Calculated effective hole mass and mean nearest-neighbour distance across crystals that contain oxygen

Below are 12 crystals that contain oxygen. For each one the table gives the effective hole mass and mean nearest-neighbour distance, as calculated with LDA in VASP 6.6.1.

```
crystal             hole mass (mₑ)  mean nearest-neighbour distance (Å)
BaCaZr2O6 (Pm)                 1.6                                2.143
Mg2ZrSnS2O4 (I4/m)             1.2                                2.241
MgHfAl2O6 (R32)                0.8                                1.889
ZrGe2SnO6 (R3m)                1.9                                2.000
MgCdSn2O6 (R3)                 2.0                                2.054
LaTaO4 (P2_1/c)                1.8                                2.020
HfTiPb2O6 (P4/mmm)             0.4                                2.121
TaNbIn2O8 (P2)                 1.9                                1.951
TiSiN2O (Cc)                   2.1                                1.702
CaMg3O8 (R-3)                  1.5                                1.682
Mg2GeSnO6 (R3)                 1.9                                1.941
Ge2N2O (Cmc2_1)                1.6                                1.799
```

The largest effective hole mass in the table belongs to TiSiN2O (2.1 mₑ). The smallest effective hole mass belongs to HfTiPb2O6 (0.4 mₑ). There is no obvious link between effective hole mass and mean nearest-neighbour distance among these crystals.